For 14 crystals that contain yttrium, the band gap and mean nearest-neighbour distance were calculated with PBE in VASP 6.6.1 and are given in the table.

```
crystal       structure  band gap (eV)  mean nearest-neighbour distance (Å)
YTi2AgO6          I-42m           1.46                               2.0643
Y4ZrHfO10          Amm2           4.33                               2.1284
Y2ZrHfO7           Imma           3.06                               2.1324
YMg4NbO8            I-4           3.13                               1.9139
YPdGe      half-Heusler           0.00                               2.7841
LaYGeO4            I4mm           0.61                               2.1454
YAlGaN3              Cm           2.43                               1.9802
YScInN3            C2/m           0.93                               2.3021
YAg2P2           I4/mmm           0.00                               2.6311
YGaIn3N5            R3m           0.19                               2.1314
Y2SeO2            P-3m1           2.15                               2.4258
Y3C2I             P-3m1           0.34                               2.6140
YScInN3            P3m1           1.19                               2.3319
YScAlN3            Imm2           0.59                               2.1685
```

Among the crystals listed, the mean nearest-neighbour distance is largest for YPdGe at 2.7841 Å and smallest for YMg4NbO8 at 1.9139 Å. Crystals with a larger band gap tend to have a smaller mean nearest-neighbour distance. This does not hold for Y2SeO2 and YGaIn3N5. The band gap of Y2SeO2 is larger, 2.15 eV against 0.19 eV, while its mean nearest-neighbour distance is larger, 2.4258 Å against 2.1314 Å.

Calculations with PBE usually underestimate band gaps compared with measurement. No statement on whether these crystals can be made is implied by the calculations. Some of them have not been made and exist only on paper.